**Density of states near the Fermi level and net spin moment per atom for a set of crystals that contain cobalt**

Calculations with vdW-DF in SIESTA were carried out for 10 crystals that contain cobalt. The table gives the resulting density of states near the Fermi level and net spin moment per atom. The structures used here are those obtained from a relaxation with PBE. The column for mean atomic mass requires no calculation of the kind described above. It is determined by the formula.

```
crystal   structure  DOS within 0.2 eV of the Fermi level (states/eV per atom)  net moment per atom (μB)  mean atomic mass (u)
Fe2CoPd       P-6m2                                                      1.249                      1.83                  69.3
CoNi2Pt        P4mm                                                      1.323                      0.83                  92.8
MnCo3          Pmmm                                                      1.602                      1.13                  57.9
Mn3CoNi4       Cmmm                                                      0.846                      1.83                  57.3
TiCo      CsCl type                                                      1.063                      0.36                  53.4
Co5Ir          Amm2                                                      1.100                      1.37                  81.1
CrCo3          R-3m                                                      1.489                      0.86                  57.2
Al2CoIr      P4/mmm                                                      0.298                      0.06                  76.3
Mn2CoPd       P-6m2                                                      0.600                      2.29                  68.8
FeCoNi         P2/m                                                      0.823                      1.66                  57.8
```

The table does not suggest any clear connection between the density of states near the Fermi level and the net spin moment per atom. For the 3 entries that contain manganese, the net spin moment per atom averages 1.75 μB. The remaining entries average 1.00 μB.